Calculated distance to the site's neighbours, substitution energy and change in volume per atom (method PBE, code Quantum ESPRESSO) are tabulated for 15 point defects in crystals that contain tungsten.

```
crystal   crystal structure                                                               defect  mean distance to neighbours (Å)  substitution energy (eV)  change in volume (%)
WMoO6                P4/nmm                                           Nb-doped, cell of 32 atoms                            1.934                      -0.8                   1.1
Ca2WMoO8                I-4                                           Zn-doped, cell of 24 atoms                            2.485                       5.4                  -1.9
WSiC2                   R3m                                            V-doped, cell of 28 atoms                            2.001                      -0.9                  -0.7
W3MoSi8                P2/m                                           Ge-doped, cell of 24 atoms                            2.662                       0.7                   0.8
Li2HfWO6                 R3                                           Nb-doped, cell of 40 atoms                            2.020                       2.8                  -0.4
ZrW2            cubic Laves                                            V-doped, cell of 24 atoms                            2.673                       0.1                  -0.7
HfWCN                  P3m1                                           Nb-doped, cell of 36 atoms                            2.313                       0.1                  -0.5
Nb2WCN2                P3m1                                            P-doped, cell of 24 atoms                            2.343                       1.1                   3.4
Al10WMo                P312                                           Zn-doped, cell of 36 atoms                            2.797                       0.6                   0.0
TiAl6W               P4/mmm                                           Hf-doped, cell of 32 atoms                            2.842                       0.2                   1.2
Al4W                   I4/m                                           Ta-doped, cell of 25 atoms                            2.827                      -0.3                   1.2
Ir3WO8                 Immm                                           Ta-doped, cell of 24 atoms                            2.017                      -5.9                   1.3
ZrHfW4                F-43m                                           Ti-doped, cell of 24 atoms                            3.183                       0.7                  -0.7
AlOs2W              Heusler                                           Ge-doped, cell of 32 atoms                            2.633                       1.8                   0.4
WC                  WC type  P-doped, +0.5% biaxial strain in the (0001) plane, cell of 36 atoms                            2.318                       0.9                   1.0
```

Zn-doped Ca2WMoO8 marks the upper end of the substitution energy range with 5.4 eV, and Ta-doped Ir3WO8 the lower end with -5.9 eV. Substitution energy and distance to the site's neighbours show no consistent trend with respect to each other here.

The defects are neutral, and their energies are for atoms exchanged with the pure elements.